This table collects calculated change in volume per atom and distance to the site's neighbours for 8 point defects in crystals that contain palladium. All values come from rev-vdW-DF2 calculations carried out in VASP.

```
crystal    crystal structure                      defect  change in volume (%)  mean distance to neighbours (Å)
PdPtS4                  P2/m  Sb-doped, cell of 24 atoms                  4.09                             2.56
PdPtTeS                  R3m  Sb-doped, cell of 28 atoms                  1.87                             2.57
PdPtTe2S2                 Pm  Cl-doped, cell of 24 atoms                  1.57                             2.66
PdPtSe2S2                P-1                      25% Br                  1.49                             2.74
PdTe2                   Pa-3   P-doped, cell of 24 atoms                 −1.99                             2.55
PdPtSe3S                P2_1   N-doped, cell of 24 atoms                 −5.46                             2.05
PdPtSe4               P2_1/c   P-doped, cell of 24 atoms                 −7.32                             2.37
PdSeS                 Pca2_1                       25% P                 −8.26                             2.38
```

The distance to the site's neighbours is largest for PdPtSe2S2 with 25% Br and smallest for N-doped PdPtSe3S, the two values being 2.74 Å and 2.05 Å. There is a general tendency for the distance to the site's neighbours to be larger in crystals with a larger change in volume per atom. One exception is Sb-doped PdPtS4: its change in volume per atom of 4.09 % is larger than the 1.49 % of PdPtSe2S2 with 25% Br, but its distance to the site's neighbours, 2.56 Å, is smaller than that of PdPtSe2S2 with 25% Br, 2.74 Å.